Here 19 crystals with the zinc-blende structure appear with their density, band gap and lattice parameter a, each computed with MS2 using VASP.

```
crystal	density (g/cm³)	band gap (eV)	a (Å)
BiSb	6.37	0.00	7.0142
CdTe	5.76	1.00	6.5162
GePb	7.34	0.00	6.3300
SiPb	6.47	0.00	6.2270
AlSb	4.20	1.51	6.1749
GaSb	5.58	0.37	6.1086
SiSn	4.51	0.91	6.0004
InP	4.70	1.00	5.9044
CdS	4.72	1.44	5.8790
GaAs	5.34	0.97	5.6448
AlP	2.36	1.98	5.4673
GaP	4.15	1.88	5.4434
HfC	10.11	0.38	5.0016
BeS	2.40	3.63	4.8442
NbC	6.23	0.00	4.8175
GaN	6.24	1.89	4.4680
VN	4.99	0.00	4.4221
SiC	3.23	1.67	4.3519
BeO	3.05	7.38	3.7907
```

A higher density tends to go with a smaller band gap. GaN and SiSn go against this tendency: GaN has the higher density (6.24 g/cm³ against 4.51 g/cm³), yet its band gap is larger (1.89 eV against 0.91 eV). The band gap decreases steadily along AlP 1.98 eV, GaP 1.88 eV, InP 1.00 eV, where only one element moves down its group.